In the table, 13 iodine-doped crystals are listed together with their distance to the site's neighbours and change in volume per atom, obtained from PBE+D3(BJ) calculations performed in VASP 6.6.1.

```
crystal,crystal structure,defect,mean distance to neighbours (Å),change in volume (%)
ZrHfSeS3,P3m1,"I-doped, cell of 24 atoms",2.94,3.2
Sb2Se3,R-3m,"I-doped, cell of 35 atoms",3.20,2.2
TiTe2,CdI2 type,"I-doped, cell of 27 atoms",2.80,0.9
Zr2TeS3,P3m1,"I-doped, +3% biaxial strain in the (0001) plane, cell of 24 atoms",3.04,4.2
Bi2TeSe,P3m1,"I-doped, cell of 36 atoms",3.23,2.3
GaTlSeS,P3m1,"I-doped, cell of 32 atoms",2.81,1.9
PtSnSe4,P-3m1,"I-doped, cell of 24 atoms",3.04,4.5
In2SeS,P-6m2,"I-doped, cell of 32 atoms",3.00,1.7
ZrSe2,CdI2 type,"I-doped, cell of 27 atoms",2.97,1.6
HfPt2Te5Se,P3m1,"I-doped, cell of 36 atoms",2.80,1.0
NbWSe2S2,P-6m2,"I-doped, cell of 24 atoms",2.73,0.6
MoSe2,P6_3/mmc,"I-doped, cell of 24 atoms",2.75,1.4
W3Se2S4,P3m1,"I-doped, cell of 36 atoms",2.79,2.0
```

Of the crystals listed, I-doped Bi2TeSe has the largest distance to the site's neighbours, 3.23 Å, and I-doped NbWSe2S2 has the smallest distance to the site's neighbours, 2.73 Å. In general, the change in volume per atom is larger where the distance to the site's neighbours is larger. A counterexample is I-doped ZrSe2, whose distance to the site's neighbours (2.97 Å) is larger than that of I-doped W3Se2S4 (2.79 Å) but whose change in volume per atom (1.6 %) is smaller than the value for I-doped W3Se2S4 (2.0 %).